**Table of densities of states near the Fermi level for crystals of space group P-62m**

The densities of states near the Fermi level in this table belong to 6 crystals of space group P-62m and result from calculations with MS2 in VASP. Before these calculations, another method, PBE, relaxed the structures. The mean atomic mass is not a result of the calculations. It follows directly from the formula.

\begin{tabular}{lrr}
\hline
crystal & DOS within 0.2 eV of the Fermi level (states/eV per atom) & mean atomic mass (u) \\
\hline
NiPdAs & 0.68 & 80.0 \\
Zr6FeTe2 & 0.78 & 95.4 \\
NbWSi & 0.36 & 101.6 \\
NbReSi & 0.69 & 102.4 \\
PdReAs & 0.78 & 122.5 \\
Hf6CoBi2 & 0.63 & 172.0 \\
\hline
\end{tabular}

The mean atomic mass is 101.6 u for NbWSi and 102.4 u for NbReSi, almost equal. The density of states near the Fermi level, however, is 0.36 states/eV per atom for NbWSi and 0.69 states/eV per atom for NbReSi. If you sort by mean atomic mass, the densities of states near the Fermi level come out with no clear pattern.